The gap between filled and empty levels and maximum atomic spin moment given below for 9 point defects in crystals that contain lithium were obtained from HSEsol calculations performed with VASP 6.6.1. Structural relaxation had been carried out with PBEsol before the present calculations.

| crystal | crystal structure | defect | gap between filled and empty levels (eV) | max. spin moment of an atom (μB) |
|---|---|---|---|---|
| Li6MgCl8 | Fm-3m | Cl vacancy (6-fold site), cell of 29 atoms | 1.0 | 0.019 |
| LiAlS2 | P3m1 | Al vacancy, cell of 35 atoms | 1.4 | 0.349 |
| LiCoO2 | R-3m | H interstitial, cell of 29 atoms | 0.4 | 0.372 |
| Li2TaNbO6 | R3 | Pd-doped, cell of 40 atoms | 2.1 | 0.815 |
| LiH2N | I-4 | 12.5% C | 3.1 | 0.407 |
| LiGaS2 | P3m1 | Ga vacancy, cell of 35 atoms | 0.6 | 0.830 |
| Li3N | P6/mmm | Ni-doped, cell of 32 atoms | 0.5 | 0.922 |
| Li2SiO3 | Cmc2_1 | Si vacancy, cell of 35 atoms | 2.0 | 0.804 |
| Li3BiS3 | R3c | 25% Pb | 0.4 | 0.192 |

Within this set, the maximum atomic spin moment shows no systematic dependence on the gap between filled and empty levels.